### Mean nearest-neighbour distance, lattice parameter b and effective electron mass in a set of crystals of space group Pmc2_1

Listed here are 6 crystals of space group Pmc2_1 together with their mean nearest-neighbour distance, lattice parameter b and effective electron mass. The values come from rVV10 calculations run in the unnamed plane-wave code.

```
crystal  mean nearest-neighbour distance (Å)  b (Å)  electron mass (mₑ)
Ge2TeSe                                2.668  4.546                 0.2
Pb2SO                                  2.506  5.934                 0.4
H4CSN2                                 1.152  5.449                 2.2
H4SeCN2                                1.174  5.667                 2.1
SrPbO2                                 2.450  5.359                 0.3
WMoO6                                  1.791  3.875                 0.9
```

In most cases, a crystal whose mean nearest-neighbour distance is larger has a smaller effective electron mass. One exception is Pb2SO. Its mean nearest-neighbour distance of 2.506 Å is larger than the 2.450 Å of SrPbO2, but its effective electron mass, 0.4 mₑ, is larger than that of SrPbO2, 0.3 mₑ.

The effective electron mass ranges from 0.2 mₑ for Ge2TeSe to 2.2 mₑ for H4CSN2. Of the crystals listed, 3 contain oxygen. Their mean effective electron mass is 0.5 mₑ, compared with 1.5 mₑ for the others.